### Density of states near the Fermi level, substitution energy and distance to the site's neighbours of niobium-doped crystals

The values in the following table are the density of states near the Fermi level, substitution energy and distance to the site's neighbours of 18 niobium-doped crystals. I obtained them from PBEsol calculations carried out in VASP.

```
crystal    crystal structure                                                               defect  DOS within 0.4 eV of the Fermi level (states/eV per atom)  substitution energy (eV)  mean distance to neighbours (Å)
ZrV2             cubic Laves                                           Nb-doped, cell of 24 atoms                                                      1.615                     -0.20                             3.00
ZrZnNi4                F-43m                                           Nb-doped, cell of 24 atoms                                                      0.728                      1.20                             2.77
MoSiC2                 P-4m2                                           Nb-doped, cell of 32 atoms                                                      0.626                     -0.73                             2.08
Re3N                    Amm2  Nb-doped, +3% biaxial strain in the (11-20) plane, cell of 32 atoms                                                      0.489                     -0.01                             2.83
ZrTiN2                  R-3m                                           Nb-doped, cell of 28 atoms                                                      0.395                      1.19                             2.19
ZrTi2N3                P-3m1                                           Nb-doped, cell of 24 atoms                                                      0.387                      1.22                             2.22
ZrTiSi4                 F222                                           Nb-doped, cell of 36 atoms                                                      0.339                     -0.21                             2.70
Lu2Al8Co              P4/mmm                                           Nb-doped, cell of 33 atoms                                                      0.334                      0.64                             2.87
TiSi2                   Fddd                                           Nb-doped, cell of 36 atoms                                                      0.334                     -0.02                             2.68
TaW2Mo2C5               P3m1                                           Nb-doped, cell of 40 atoms                                                      0.331                      0.17                             2.23
ZrWC2                   R-3m                                           Nb-doped, cell of 28 atoms                                                      0.318                      1.06                             2.26
ZrN                rock salt                                           Nb-doped, cell of 32 atoms                                                      0.310                      1.52                             2.27
ZrTi3Si8                  Cm                                           Nb-doped, cell of 24 atoms                                                      0.308                      0.48                             2.68
TiTaC2                P4/mmm                                           Nb-doped, cell of 32 atoms                                                      0.299                      0.72                             2.22
MoC                  WC type                                           Nb-doped, cell of 36 atoms                                                      0.252                      0.00                             2.22
WMo2C3                 P-6m2                                           Nb-doped, cell of 24 atoms                                                      0.249                     -0.05                             2.22
WSi2                  I4/mmm  Nb-doped, −0.5% biaxial strain in the (001) plane, cell of 27 atoms                                                      0.173                     -0.44                             2.62
ReW2O9                  Cmmm                                           Nb-doped, cell of 24 atoms                                                      0.082                     -1.22                             1.97
```

Knowing the density of states near the Fermi level of a crystal in this table tells little about its substitution energy. Of the crystals listed, Nb-doped ZrN has the highest substitution energy, 1.52 eV, and Nb-doped ReW2O9 the lowest, -1.22 eV.

I treat the defects as neutral and take their energies for atoms exchanged with the pure elements.